## Computed change in volume per atom and distance to the site's neighbours for point defects in crystals that contain sulfur

Listed are 7 point defects in crystals that contain sulfur with their change in volume per atom and distance to the site's neighbours, each calculated with CHGNet 0.3.0 in the chgnet package.

| crystal | crystal structure | defect | change in volume (%) | mean distance to neighbours (Å) |
|---|---|---|---|---|
| MgS | rock salt | 3.7% As | 0.58 | 2.742 |
| SnS2 | Fd-3m | 25% Si | -4.75 | 2.348 |
| CuInS2 | I-42d | Na-doped, cell of 40 atoms | 0.01 | 2.686 |
| Ni3S4 | Fd-3m | 16.7% Ga | 4.62 | 2.412 |
| BaS | rock salt | 12.5% La | -3.40 | 3.017 |
| ZnS | P6_3mc | 4.17% F | -1.11 | 2.248 |
| BaCa2S3 | P-3m1 | As-doped, cell of 24 atoms | 0.86 | 2.967 |

The distance to the site's neighbours of BaS with 12.5% La, 3.017 Å, is the largest in the table, and that of ZnS with 4.17% F, 2.248 Å, is the smallest. No evident pattern links the change in volume per atom to the distance to the site's neighbours among these crystals.